Longitudinal speed of sound, Debye temperature and volume per atom of crystals that contain lutetium

The table below gives the longitudinal speed of sound, Debye temperature and volume per atom of 13 crystals that contain lutetium, calculated with SevenNet-0 in SevenNet.

| crystal | structure | longitudinal speed of sound (km/s) | elastic Debye temperature (K) | volume per atom (Å³) |
|---|---|---|---|---|
| LuAl3O6 | R3 | 7.30 | 626.60 | 9.740 |
| LuScSi2O7 | C2 | 7.02 | 533.43 | 12.239 |
| LuAlGa2O6 | R3 | 6.32 | 501.46 | 10.482 |
| LuNbO4 | Cmmm | 6.19 | 454.94 | 13.134 |
| Ca2LuRuO6 | C2/m | 6.18 | 446.34 | 12.917 |
| LuScAlInO6 | R3 | 6.04 | 465.11 | 12.835 |
| LuTa2AlO8 | Immm | 6.03 | 477.11 | 11.798 |
| LuCuO3 | cubic perovskite | 5.78 | 463.42 | 10.497 |
| Lu2AlGaO6 | Cm | 5.11 | 397.19 | 12.063 |
| LaLuTa2O8 | P-1 | 4.96 | 359.94 | 13.022 |
| Lu2YBi3O9 | P31m | 4.10 | 203.39 | 14.421 |
| LuNiSb | half-Heusler | 3.91 | 233.71 | 20.532 |
| LuGaIn2 | P4/mmm | 2.80 | 134.79 | 22.745 |

As a rule, the volume per atom is smaller where the Debye temperature is higher, though the trend is not strict. Compare LuScSi2O7 with LuCuO3: the Debye temperature is 533.43 K for LuScSi2O7 and 463.42 K for LuCuO3, so LuScSi2O7 has the higher Debye temperature. Its volume per atom, however, is larger, 12.239 Å³ against 10.497 Å³. A further case is LuNbO4 compared with Lu2AlGaO6. Although LuNbO4 has the higher Debye temperature (454.94 K versus 397.19 K), its volume per atom is larger, at 13.134 Å³ versus 12.063 Å³. Among these crystals, LuGaIn2 has the largest volume per atom (22.745 Å³) and LuAl3O6 the smallest (9.740 Å³).